## Minimum direct gaps of crystals that contain lithium

Here we have 18 crystals that contain lithium, and the table gives their minimum direct gaps as we calculate them with PBE in CP2K 2026.2. Before these calculations, we relax the crystal structures with a different method, PBEsol. We work out the mean atomic mass from the formula, so it isn't a result of the calculations.

```
crystal         structure  mean atomic mass (u)  minimum direct gap (eV)
LiHf2SbO6           I-42m                  58.2                    1.810
KNaLi2Te2            Pmma                  55.2                    2.016
LiAuRe2O8             I-4                  58.7                    1.178
Li5PO               F-43m                  11.7                    0.664
Li8SO3              P-42m                  11.3                    2.736
Li4Ti2SiGeO10       P-4m2                  21.3                    3.796
CsLiH2O2               Pm                  29.0                    3.058
K3LiCr2O8           P-3m1                  25.4                    2.822
NaLiY2Se4            C2/m                  65.5                    1.869
LiTaO3               Cmcm                  47.2                    3.811
LiCo2AgO4            C2/m                  37.1                    0.615
Li2BiPO6               R3                  35.0                    1.694
Li3Bi            P6_3/mmc                  57.4                    1.011
Li2ScInO4           I-4m2                  29.7                    3.404
NaLiTa2O6          P4/mmm                  48.8                    2.441
LiRhO2               R-3m                  35.5                    1.480
SrCaLi2H6          P4/mmm                  14.8                    1.581
LiGaSeS        I2_12_12_1                  46.9                    2.496
```

Knowing the minimum direct gap of a crystal here tells us little about its mean atomic mass.